Below are the outward shift of the neighbours, defect formation energy and density of states near the Fermi level of 13 point defects in crystals that contain ruthenium, as calculated using PBEsol in VASP.

```
crystal	crystal structure	defect	mean outward shift of neighbours (Å)	defect formation energy (eV)	DOS within 0.4 eV of the Fermi level (states/eV per atom)
Al4CoNiRu2	R-3m	Co-on-Ni antisite, cell of 32 atoms	-0.029	0.3	0.298
Al4CuRu	P4/mmm	Al vacancy, cell of 23 atoms	-0.080	1.6	0.369
Al2NiRu	P4/mmm	Ru vacancy, cell of 31 atoms	-0.021	2.1	0.418
NiRuGe4	R-3m	Ru vacancy, cell of 23 atoms	-0.068	0.9	0.475
YRu3B2	P6/mmm	Ru-on-Y antisite, cell of 36 atoms	-0.062	2.7	0.651
Al4Ir2Ru2Mo	P3m1	Ru-on-Ir antisite (next to 7 Al and 1 Ru), cell of 36 atoms	-0.006	1.2	0.740
AlRu	R-3m	Ru-on-Al antisite, −1.5% biaxial strain in the (111) plane, cell of 32 atoms	-0.002	1.2	0.794
Ru6WMo	P-6m2	Mo-on-Ru antisite (site 2 of 2), cell of 24 atoms	0.017	0.5	0.918
Ir5Ru3	Amm2	Ru-on-Ir antisite (site 3 of 3), cell of 32 atoms	-0.009	-0.1	0.982
MnRu3	P6_3/mmc	Mn vacancy, cell of 23 atoms	-0.001	2.9	1.003
PtRu2	R32	Ru-on-Pt antisite, cell of 24 atoms	-0.024	-0.4	1.062
TaCo2Ru	P4/mmm	Co vacancy, cell of 31 atoms	-0.010	2.4	1.119
Y2CoRu3	R-3m	Ru-on-Co antisite, cell of 24 atoms	0.043	0.0	1.154
```

Of the crystals listed, the Mn vacancy in MnRu3 has the highest defect formation energy (2.9 eV) and the Ru-on-Pt antisite in PtRu2 the lowest (-0.4 eV). The density of states near the Fermi level and the defect formation energy do not appear to be related in any consistent way here.

All defects are taken as neutral. Energies refer to exchange of atoms with the pure elements.